## Density, maximum zone-centre phonon frequency without LO shift and bulk modulus of crystals that contain zinc

Calculated values of the density, maximum zone-centre phonon frequency without LO shift and bulk modulus are reported for 12 crystals that contain zinc. SevenNet 0.13.0 was used throughout, with SevenNet-l3i5 as the method.

```json
[
  {"crystal": "TiZn2SiO6", "structure": "P4/mmm", "density (g/cm³)": 5.021, "max. phonon at Γ, no LO shift (cm⁻¹)": 956, "bulk modulus (GPa)": 209.84},
  {"crystal": "MgZnSe2", "structure": "P6_3mc", "density (g/cm³)": 4.050, "max. phonon at Γ, no LO shift (cm⁻¹)": 307, "bulk modulus (GPa)": 48.20},
  {"crystal": "Ca3ZnF8", "structure": "Cmmm", "density (g/cm³)": 3.063, "max. phonon at Γ, no LO shift (cm⁻¹)": 443, "bulk modulus (GPa)": 71.09},
  {"crystal": "Li2ZnSiS4", "structure": "Pmn2_1", "density (g/cm³)": 2.471, "max. phonon at Γ, no LO shift (cm⁻¹)": 509, "bulk modulus (GPa)": 43.08},
  {"crystal": "Zn2Cd2Se3S", "structure": "Pm", "density (g/cm³)": 5.009, "max. phonon at Γ, no LO shift (cm⁻¹)": 270, "bulk modulus (GPa)": 51.39},
  {"crystal": "ZnCuTe2", "structure": "Pmc2_1", "density (g/cm³)": 5.818, "max. phonon at Γ, no LO shift (cm⁻¹)": 170, "bulk modulus (GPa)": 44.75},
  {"crystal": "ZnSnO3", "structure": "Cm", "density (g/cm³)": 5.830, "max. phonon at Γ, no LO shift (cm⁻¹)": 644, "bulk modulus (GPa)": 92.12},
  {"crystal": "Zn7Te2Se2S3", "structure": "Imm2", "density (g/cm³)": 4.839, "max. phonon at Γ, no LO shift (cm⁻¹)": 292, "bulk modulus (GPa)": 57.23},
  {"crystal": "Sc2ZnGeN4", "structure": "P-6m2", "density (g/cm³)": 4.672, "max. phonon at Γ, no LO shift (cm⁻¹)": 519, "bulk modulus (GPa)": 157.86},
  {"crystal": "Zn3TeO6", "structure": "R3", "density (g/cm³)": 6.194, "max. phonon at Γ, no LO shift (cm⁻¹)": 651, "bulk modulus (GPa)": 140.41},
  {"crystal": "CaZn3O4", "structure": "P-43m", "density (g/cm³)": 4.582, "max. phonon at Γ, no LO shift (cm⁻¹)": 486, "bulk modulus (GPa)": 109.20},
  {"crystal": "ZnSnAsP", "structure": "I2_12_12_1", "density (g/cm³)": 4.865, "max. phonon at Γ, no LO shift (cm⁻¹)": 297, "bulk modulus (GPa)": 58.78}
]
```

A higher maximum zone-centre phonon frequency without LO shift is generally accompanied by a higher bulk modulus, although the trend is not strict. A deviation is observed for Li2ZnSiS4 compared with Zn7Te2Se2S3. Its maximum zone-centre phonon frequency without LO shift is higher (509 cm⁻¹ against 292 cm⁻¹), but its bulk modulus (43.08 GPa) is lower than that of Zn7Te2Se2S3 (57.23 GPa).

The synthesizability of these crystals cannot be inferred from calculations of this kind, and a number of them exist only on paper.